## Values of maximum gap near the Fermi level and maximum atomic spin moment in point defects in crystals that contain nitrogen

The table lists the maximum gap near the Fermi level and maximum atomic spin moment of 10 point defects in crystals that contain nitrogen. All values come from calculations with PBE0@PBE in GPAW. Before these calculations, a relaxation with PBE fixed the crystal structures.

```
crystal	crystal structure	defect	max. gap near the Fermi level (eV)	max. spin moment of an atom (μB)
Zr3Hf3N4O6	Cm	12.5% C	2.513	0.17
YGa9In2N12	P1	Ga vacancy (site 4 of 9), cell of 23 atoms	1.383	0.26
AlBN2	P-4m2	N vacancy, cell of 31 atoms	2.067	0.06
Ge3N4	I-43d	C-doped, cell of 28 atoms	2.893	0.24
Si3N4	P31c	N vacancy (site 1 of 4), cell of 27 atoms	1.926	0.21
Si2GeN4	Pm	Sb-doped, cell of 28 atoms	2.044	0.16
AlB2N3	Cmc2_1	N interstitial, cell of 49 atoms	3.047	0.24
LiYNCl	R3m	H interstitial, cell of 29 atoms	3.834	0.11
LiSiNO	Pca2_1	Li-on-Si antisite, cell of 32 atoms	4.863	0.37
Al5GaN6	Cm	Al vacancy (site 4 of 5), cell of 35 atoms	2.578	0.22
```

Knowing the maximum gap near the Fermi level of a crystal here says little about its maximum atomic spin moment. No crystal here exceeds the Li-on-Si antisite in LiSiNO in maximum atomic spin moment (0.37 μB), and none falls below the N vacancy in AlBN2 (0.06 μB).